### Calculated formation energy, effective electron mass, effective hole mass and band gap of crystals of space group C2

Calculated values of the formation energy, effective electron mass, effective hole mass and band gap are given below for 13 crystals of space group C2. They were obtained with PBEsol, using VASP.

```
crystal      formation energy (eV/atom)  electron mass (mₑ)  hole mass (mₑ)  band gap (eV)
MgIn2Se2S2                      -0.7553                0.18           0.379            1.5
Al3In4As7                       -0.2910                0.04           0.105            0.5
Ga2In3P5                        -0.2744                0.07           0.159            1.0
TiGe4SnO12                      -1.9384                0.49           2.456            3.1
MgZn4CdS6                       -0.8731                0.18           0.395            2.0
Y2ScAl2GaN6                     -1.2725                0.36           0.412            1.0
CsRb3O4                         -1.0966                0.62           2.136            1.8
Al2GaIn4As7                     -0.2713                0.03           0.068            0.3
K2Ag2SiGeO6                     -1.5898                0.39           1.109            1.2
NaLi3Al4O8                      -2.7321                0.46           2.661            4.3
Ge3Sn3N8                         0.0413                0.12           1.487            0.6
GeSn3F8                         -2.2140                0.72           1.832            3.2
K2BiSbO4                        -1.5181                0.63           1.433            1.6
```

The formation energy tends to be lower where the band gap is larger. The tendency does not hold for MgZn4CdS6 and K2Ag2SiGeO6. Here MgZn4CdS6 has the larger band gap (2.0 eV, against 1.2 eV for K2Ag2SiGeO6), but its formation energy, -0.8731 eV/atom, is higher than the -1.5898 eV/atom found for K2Ag2SiGeO6. At one end of the range lies NaLi3Al4O8, with a band gap of 4.3 eV, and at the other end lies Al2GaIn4As7, with a band gap of 0.3 eV. A mean band gap of 0.8 eV is obtained for the 4 crystals that contain indium, as compared with 2.1 eV for the others.